I calculated the density of states near the Fermi level and distance to the site's neighbours of 9 point defects in crystals that contain silicon with LDA in GPAW. The results are in the table.

```
crystal,crystal structure,defect,DOS within 0.4 eV of the Fermi level (states/eV per atom),mean distance to neighbours (Å)
Si2GeC,Cm,11.1% B,0.114,1.9784
Si7Ge6C,Cm,7.14% Ga,0.134,2.3894
Si3Ge2C,I-4m2,10% Sb,0.170,2.4861
NiSi,Pmmn,25% Al,0.204,2.3779
NiSi2,fluorite,"Co-doped, cell of 24 atoms",0.238,2.2860
Ta5Si3,I4/mcm,5% Nb,0.360,2.5310
Hf3Si3P8,Imm2,"Ta-doped, cell of 28 atoms",0.362,2.4971
NbSiC2,P6_3mc,"As-doped, cell of 32 atoms",0.392,2.4166
TiSi,Pnma,25% Bi,0.536,2.7937
```

There is a tendency for the distance to the site's neighbours to be larger in crystals whose density of states near the Fermi level is higher. Compare Co-doped NiSi2 with Si7Ge6C with 7.14% Ga: density of states near the Fermi level 0.238 states/eV per atom against 0.134 states/eV per atom, distance to the site's neighbours 2.2860 Å against 2.3894 Å. The density of states near the Fermi level of Co-doped NiSi2 is higher, and still its distance to the site's neighbours is smaller. TiSi with 25% Bi has the highest density of states near the Fermi level in the table (0.536 states/eV per atom). The lowest density of states near the Fermi level belongs to Si2GeC with 11.1% B (0.114 states/eV per atom).